**Ionisation energy and band gap for a set of single layers that contain tellurium**

PBE+rVV10L calculations in VASP 6.6.1 gave the ionisation energy and band gap listed here for 10 single layers that contain tellurium. Structures: relaxed with PBE before these calculations.

```
crystal      ionisation energy (eV)  band gap (eV)
P2Te2S                         4.57           0.70
Bi4TeS5                        6.34           1.01
GaSbTe3                        4.84           0.15
Bi2Te3                         5.47           0.92
Bi4Te3S3                       5.58           0.47
ScSbTe3                        5.10           0.72
Bi2Te2S                        5.51           0.90
Y2Te2S                         5.70           0.70
BiSbTe3                        5.22           0.74
Zn3GeTeSe2S                    4.99           1.31
```

The band gap does not follow the ionisation energy in any clear way here. Bi4TeS5 has the highest ionisation energy in the table, 6.34 eV, and P2Te2S the lowest, 4.57 eV.